**Band gap, effective hole mass and birefringence of crystals that contain iodine**

We report here the band gap, effective hole mass and birefringence of 6 crystals that contain iodine, each calculated with LDA in Quantum ESPRESSO.

| crystal | structure | band gap (eV) | hole mass (mₑ) | birefringence, extraordinary less ordinary index |
|---|---|---|---|---|
| NaICl2 | R-3m | 1.9 | 1.300 | 0.662 |
| BaHI | P4/nmm | 2.2 | 0.651 | 0.011 |
| Sr2IBr3 | P-6m2 | 2.9 | 2.584 | 0.161 |
| Li4HI3 | Pm-3m | 3.4 | 1.125 | 0.000 |
| Li4I3Br | Pm-3m | 4.0 | 0.757 | 0.000 |
| LiI | rock salt | 4.3 | 0.714 | 0.000 |

Crystals with a higher birefringence tend to have a smaller band gap. One departure from this trend involves Sr2IBr3 and BaHI: although the birefringence of Sr2IBr3 is higher (0.161 versus 0.011), its band gap, 2.9 eV, is larger than that of BaHI, 2.2 eV. A mean birefringence of 0.000 is found for the 3 crystals that contain lithium, and one of 0.278 for all others.